The table lists the band gaps of 9 crystals of space group P-43m, calculated with mBJ in VASP. Structural relaxation preceded the calculations and was done with PBE. Unlike the calculated properties, the mean atomic mass requires nothing beyond the formula.

```json
[
  {"crystal": "AlGa3P4", "band gap (eV)": 2.465, "mean atomic mass (u)": 45.0},
  {"crystal": "Ga4PN3", "band gap (eV)": 0.706, "mean atomic mass (u)": 44.0},
  {"crystal": "Al3GaP4", "band gap (eV)": 2.472, "mean atomic mass (u)": 34.3},
  {"crystal": "GaIn3P4", "band gap (eV)": 1.588, "mean atomic mass (u)": 67.3},
  {"crystal": "GaIn3N4", "band gap (eV)": 0.895, "mean atomic mass (u)": 58.8},
  {"crystal": "SiC7", "band gap (eV)": 3.562, "mean atomic mass (u)": 14.0},
  {"crystal": "Si7Ge", "band gap (eV)": 1.123, "mean atomic mass (u)": 33.7},
  {"crystal": "Ga3InAs4", "band gap (eV)": 0.842, "mean atomic mass (u)": 78.0},
  {"crystal": "GaIn3As4", "band gap (eV)": 0.464, "mean atomic mass (u)": 89.2}
]
```

Sorted by mean atomic mass, the crystals fall roughly into the reverse order by band gap. A higher mean atomic mass usually comes with a smaller band gap. Compare GaIn3P4 (mean atomic mass 67.3 u, band gap 1.588 eV) with Ga4PN3 (mean atomic mass 44.0 u, band gap 0.706 eV). The mean atomic mass is higher for GaIn3P4, but the band gap is larger, contrary to the tendency. SiC7 has the largest band gap in the table (3.562 eV). The smallest band gap is found for GaIn3As4 (0.464 eV).